The electron affinity, minimum direct gap and mean nearest-neighbour distance given below for 15 films that contain barium come from calculations with r2SCAN in the unnamed code.

| crystal | crystal structure | film | electron affinity (eV) | minimum direct gap (eV) | mean nearest-neighbour distance (Å) |
|---|---|---|---|---|---|
| BaRu2O6(11-20) | P-31m | 5.3 Å | 4.72 | 0.44 | 1.90 |
| BaNiF6(11-20) | – | 11 Å, F at the surface | 7.13 | 1.93 | 1.90 |
| BaMoO4(001) | I4_1/a | 12.6 Å | 2.75 | 4.39 | 1.93 |
| Ba2Cu2O3(100) | C2/m | 19.4 Å | 1.37 | 2.25 | 1.98 |
| Ba2ZrO4(100) | I4/mmm | 8.3 Å | 0.69 | 3.31 | 2.22 |
| BaSr2CaO4(11-20) | – | 8 Å, Ca at the surface | 1.10 | 2.46 | 2.35 |
| BaSrO2(11-20) | R-3m | 9.6 Å | 0.96 | 1.92 | 2.50 |
| BaZn2P2(100) | I4/mmm | 7.9 Å | 3.30 | 0.63 | 2.53 |
| BaCdPF(100) | P4/nmm | 8.7 Å | 2.27 | 1.45 | 2.57 |
| BaO(001) | rock salt | 13.7 Å | 0.70 | 2.57 | 2.65 |
| BaSrCa2Sb2O(100) | I4mm | 4.8 Å | 1.47 | 0.96 | 2.71 |
| Ba2MgAs2(100) | Cmc2_1 | 9.1 Å | 2.46 | 0.83 | 2.85 |
| Ba2CdAs2(100) | Cmc2_1 | 6.8 Å | 2.50 | 0.99 | 2.86 |
| Ba2SrS3(100) | – | 11 Å, Ba at the surface | 1.79 | 2.10 | 3.01 |
| BaCl2(10-10) | P-62m | 13.8 Å | 1.92 | 5.30 | 3.08 |

BaNiF6(11-20) and BaMoO4(001) have nearly the same mean nearest-neighbour distance (1.90 Å and 1.93 Å), yet their electron affinity differs clearly, 7.13 eV against 2.75 eV. Within this table, the mean nearest-neighbour distance and the electron affinity show no clear relation to each other.